Change in volume per atom, distance to the site's neighbours and substitution energy of tin-doped crystals

We ran MACE-MPA-0+D3(BJ) calculations in MACE for 14 tin-doped crystals. The table shows the resulting change in volume per atom, distance to the site's neighbours and substitution energy.

| crystal | crystal structure | defect | change in volume (%) | mean distance to neighbours (Å) | substitution energy (eV) |
|---|---|---|---|---|---|
| CdGeP2 | I-42d | Sn-doped, cell of 32 atoms | 1.664 | 2.5109 | 0.053 |
| Al4TeSeS2 | P3m1 | Sn-doped, cell of 32 atoms | 1.086 | 2.5508 | 0.865 |
| CdSe | wurtzite | Sn-doped, cell of 36 atoms | 0.840 | 2.7332 | 2.580 |
| AlGaIn2O6 | P-6m2 | Sn-doped, cell of 40 atoms | 2.717 | 2.0405 | 4.104 |
| ZnAl2O4 | spinel | Sn-doped, cell of 28 atoms | 2.999 | 2.0794 | 4.763 |
| InP | zinc blende | Sn-doped, cell of 32 atoms | -0.024 | 2.5702 | 0.625 |
| Sb2Te2S | P1 | Sn-doped, cell of 30 atoms | -0.176 | 2.6825 | -0.342 |
| Pd3P2S8 | P-3m1 | Sn-doped, cell of 26 atoms | 3.133 | 2.4212 | 0.467 |
| MgSiN2 | Pna2_1 | Sn-doped, cell of 32 atoms | 3.944 | 2.0333 | 4.011 |
| YSc3Al2N6 | C2 | Sn-doped, cell of 36 atoms | 1.315 | 2.2401 | 2.649 |
| AlAgS2 | P3m1 | Sn-doped, cell of 36 atoms | 2.179 | 2.5632 | 1.859 |
| Al3As2P | I-4m2 | Sn-doped, cell of 30 atoms | 0.511 | 2.6022 | 0.709 |
| InSe | P6_3/mmc | Sn-doped, cell of 32 atoms | -0.696 | 2.6834 | 0.336 |
| SbAs3Te3Se3 | P1 | Sn-doped, cell of 30 atoms | 0.828 | 2.9708 | -0.861 |

Crystals with a larger change in volume per atom tend to have a smaller distance to the site's neighbours. The trend is not strict. For Sn-doped CdSe the change in volume per atom is 0.840 %, for Sn-doped InP it is -0.024 %. So Sn-doped CdSe has the larger change in volume per atom. But the distance to the site's neighbours of Sn-doped CdSe (2.7332 Å) is larger than that of Sn-doped InP (2.5702 Å).